**Crystals with the half-Heusler structure and their calculated elastic constant C12, volume per atom and elastic constant C11**

For 8 crystals with the half-Heusler structure, the elastic constant C12, volume per atom and elastic constant C11 given in the table were obtained from r2SCAN calculations performed with VASP.

| crystal | C12 (GPa) | volume per atom (Å³) | C11 (GPa) |
|---|---|---|---|
| LaPtSb | 58.19 | 26.6 | 162.1 |
| YPtSb | 72.97 | 23.8 | 177.8 |
| LuNiBi | 47.67 | 21.5 | 186.1 |
| ScPtSb | 90.94 | 21.4 | 191.3 |
| TiNiSn | 82.76 | 17.2 | 245.3 |
| HfPtSi | 139.90 | 18.6 | 251.6 |
| ZrCoAs | 96.70 | 16.3 | 298.0 |
| SnNF | 52.75 | 11.7 | 401.8 |

A smaller volume per atom is mostly found in crystals whose elastic constant C11 is higher. For HfPtSi and TiNiSn the tendency does not hold. With 251.6 GPa, the elastic constant C11 of HfPtSi is higher than the 245.3 GPa of TiNiSn, yet its volume per atom, 18.6 Å³, is larger than 17.2 Å³. In the series ScPtSb 21.4 Å³, YPtSb 23.8 Å³, LaPtSb 26.6 Å³, in which a single element is replaced by the next one down its group, the volume per atom increases at each step. The 3 crystals that contain antimony have a mean volume per atom of 23.9 Å³, while the remaining ones average 17.1 Å³.